# Calculated maximum shift of a host atom, maximum gap near the Fermi level and outward shift of the neighbours of point defects in crystals that contain aluminium

For each of 11 point defects in crystals that contain aluminium, maximum shift of a host atom, maximum gap near the Fermi level and outward shift of the neighbours are given. These were obtained with PBEsol, run in VASP 6.6.1.

| crystal | crystal structure | defect | max. shift of a host atom (Å) | max. gap near the Fermi level (eV) | mean outward shift of neighbours (Å) |
|---|---|---|---|---|---|
| AlBN2 | R3m | Al-on-B antisite, cell of 28 atoms | 0.22 | 2.95 | 0.215 |
| Al4GaN5 | R3m | Ga-on-Al antisite (site 4 of 4), cell of 40 atoms | 0.05 | 2.88 | 0.045 |
| ScAlIn2O6 | R3 | Al vacancy, cell of 39 atoms | 0.28 | 2.46 | 0.213 |
| InAlN2 | R-3m | In vacancy, cell of 27 atoms | 0.12 | 2.01 | 0.116 |
| GaAlN2 | P-4m2 | N vacancy (next to 2 Al and 2 Ga), cell of 31 atoms | 0.09 | 1.91 | -0.049 |
| AlInO3 | R3c | O vacancy, cell of 39 atoms | 0.40 | 1.63 | -0.025 |
| Al2InN3 | P3m1 | N vacancy (site 3 of 6), cell of 47 atoms | 0.39 | 0.99 | -0.001 |
| Al3GaIn2N6 | Cm | Al vacancy (site 2 of 3), cell of 35 atoms | 0.33 | 0.97 | 0.287 |
| AlGa2AsP2 | Imm2 | As-on-Ga antisite (next to 4 P), cell of 30 atoms | 0.15 | 0.55 | 0.138 |
| Al2InBP4 | Cm | Al-on-B antisite, cell of 32 atoms | 0.30 | 0.49 | 0.249 |
| Al4Ga3As6P | R3m | As-on-Al antisite (site 1 of 4), cell of 42 atoms | 0.13 | 0.22 | 0.124 |

The largest outward shift of the neighbours is found for the Al vacancy in Al3GaIn2N6 (0.287 Å), the smallest for the N vacancy in GaAlN2 (-0.049 Å). No consistent trend links the outward shift of the neighbours to the maximum shift of a host atom across these crystals.